**Computed substitution energy, change in volume per atom, distance to the site's neighbours and maximum gap near the Fermi level of point defects in crystals that contain phosphorus**

For 11 point defects in crystals that contain phosphorus, the following table gives the substitution energy, change in volume per atom, distance to the site's neighbours and maximum gap near the Fermi level. These values come from calculations with PBEsol, carried out in VASP.

```
crystal    crystal structure                      defect  substitution energy (eV)  change in volume (%)  mean distance to neighbours (Å)  max. gap near the Fermi level (eV)
TaPO5                   C2/c  Sn-doped, cell of 28 atoms                     6.021                   3.8                           1.9297                               3.517
BPO4                     I-4   V-doped, cell of 30 atoms                     0.216                   4.9                           1.7047                               3.414
Al4SbAs2P               Pmm2  Se-doped, cell of 32 atoms                     0.557                   0.5                           2.5561                               0.505
AlGa2P3               P6_3mc  Se-doped, cell of 36 atoms                     0.592                   0.9                           2.5172                               1.201
Al4AsP3                  R3m  Ge-doped, cell of 32 atoms                     1.724                   0.2                           2.4446                               0.566
ZnGaPS                   R3m   N-doped, cell of 28 atoms                     2.322                  -3.6                           1.9586                               1.550
GaAlP2                  P3m1   C-doped, cell of 36 atoms                     2.280                  -3.0                           1.9961                               1.373
ZnCdGe2P4                I-4  In-doped, cell of 32 atoms                     0.611                   1.1                           2.5419                               0.940
BaMg2P2                P-3m1  Cu-doped, cell of 30 atoms                     2.050                  -1.6                           2.5100                               0.884
Na9Sb2P                 Immm   S-doped, cell of 24 atoms                    -0.389                  -0.5                           3.4224                               0.203
GaP              zinc blende   S-doped, cell of 32 atoms                     0.648                   0.3                           2.4341                               1.322
```

The maximum gap near the Fermi level ranges from 0.203 eV for S-doped Na9Sb2P up to 3.517 eV for Sn-doped TaPO5, so these two crystals mark the smallest and the largest maximum gap near the Fermi level in the table. A general trend links the two properties, in that a larger maximum gap near the Fermi level usually comes with a smaller distance to the site's neighbours. A counterexample is provided by Se-doped AlGa2P3, whose maximum gap near the Fermi level of 1.201 eV is larger than the 0.566 eV of Ge-doped Al4AsP3, while its distance to the site's neighbours (2.5172 Å) is nevertheless larger than the 2.4446 Å of Ge-doped Al4AsP3. Throughout, the defects carry no charge, and their energies assume that atoms are exchanged with the pure elements.